### Density of states near the Fermi level and work function computed for films that contain tantalum

This table contains calculated values of density of states near the Fermi level and work function for 7 films that contain tantalum. The calculations used rev-vdW-DF2 and were carried out in CP2K. Structures used in these calculations had been relaxed with LDA.

| crystal | crystal structure | film | DOS within 0.2 eV of the Fermi level (states/eV per atom) | work function (eV) |
|---|---|---|---|---|
| Ta2Nb2BC(10-10) | P-3m1 | 10.8 Å | 0.710 | 3.649 |
| Ta2AsP(010) | – | 8 Å, As at the surface | 0.632 | 4.945 |
| Ta10Ge2As3P5(010) | – | 8 Å, Ge at the surface | 0.621 | 4.876 |
| TaMo4(110) | I4/m | 14.9 Å | 0.596 | 4.062 |
| Ta10Sb2As3P5(010) | – | 8 Å, Sb at the surface | 0.589 | 4.855 |
| TaVC2(10-10) | R-3m | 5.2 Å | 0.502 | 4.546 |
| Ta10Bi2As3P5(010) | – | 8 Å, Bi at the surface | 0.436 | 4.623 |

Density of states near the Fermi level ranges from 0.436 states/eV per atom for Ta10Bi2As3P5(010) to 0.710 states/eV per atom for Ta2Nb2BC(10-10). In this set of crystals, work function shows no clear dependence on density of states near the Fermi level.